## Computed density of states near the Fermi level, maximum atomic spin moment and mean nearest-neighbour distance for films with (110) faces

This table gives calculated density of states near the Fermi level, maximum atomic spin moment and mean nearest-neighbour distance for 7 films with (110) faces. The calculations used LDA and were run in the unnamed code.

| crystal | crystal structure | film | DOS within 0.2 eV of the Fermi level (states/eV per atom) | max. spin moment of an atom (μB) | mean nearest-neighbour distance (Å) |
|---|---|---|---|---|---|
| Fe3CoB2(110) | Fmm2 | 7.0 Å | 0.87 | 2.3 | 2.013 |
| MnRhP4(110) | P2/m | 9.7 Å | 0.53 | 0.4 | 2.206 |
| Co2Ni2Pd(110) | I4mm | 3.5 Å | 1.31 | 1.9 | 2.321 |
| MnZnS2(110) | P4/mmm | 7.3 Å | 0.40 | 3.8 | 2.417 |
| Mg2MnZn3S6(110) | – | 7 Å, Mg at the surface | 0.17 | 3.9 | 2.436 |
| MnZn3Sn2S6(110) | – | 7 Å, Sn at the surface | 0.23 | 3.7 | 2.471 |
| Ba2MnZn3S6(110) | – | 7 Å, Ba at the surface | 0.24 | 3.7 | 2.492 |

Values of the mean nearest-neighbour distance extend from 2.492 Å in the case of Ba2MnZn3S6(110) to 2.013 Å in the case of Fe3CoB2(110). As a rule, though with some exceptions, the mean nearest-neighbour distance is smaller for crystals whose density of states near the Fermi level is higher. Compared with Mg2MnZn3S6(110), Ba2MnZn3S6(110) has a higher density of states near the Fermi level (0.24 states/eV per atom versus 0.17 states/eV per atom) but a larger mean nearest-neighbour distance (2.492 Å versus 2.436 Å), contrary to the general pattern.